Mean nearest-neighbour distance, density and formation energy in crystals that contain gold, calculated values

For 9 crystals that contain gold, the table gives the mean nearest-neighbour distance, density and formation energy as calculated with PBE using GPAW.

| crystal | mean nearest-neighbour distance (Å) | density (g/cm³) | formation energy (eV/atom) |
|---|---|---|---|
| AuSn4 (Ccce) | 2.9060 | 8.53 | -0.074 |
| CsAuIBr2 (Fmmm) | 2.8782 | 5.13 | -0.951 |
| CuAu2Sn (P3m1) | 2.7291 | 12.53 | 0.103 |
| Ni2AuSn (F-43m) | 2.7080 | 11.76 | 0.042 |
| Cu6AuPt (Fm-3m) | 2.6610 | 12.05 | -0.097 |
| Ni3Au5 (P4mm) | 2.6428 | 15.59 | 0.067 |
| Ni3Ag2Au (P-3m1) | 2.6424 | 11.40 | 0.231 |
| Ag2Au2SeS (Amm2) | 2.4658 | 8.35 | 0.017 |
| Na2YAuF6 (Fm-3m) | 2.4018 | 3.79 | -2.529 |

In most cases, a crystal with a higher formation energy also has a higher density. Ni3Ag2Au has a higher formation energy than Cu6AuPt (0.231 eV/atom against -0.097 eV/atom). Its density, at 11.40 g/cm³, is nevertheless lower than the 12.05 g/cm³ of Cu6AuPt.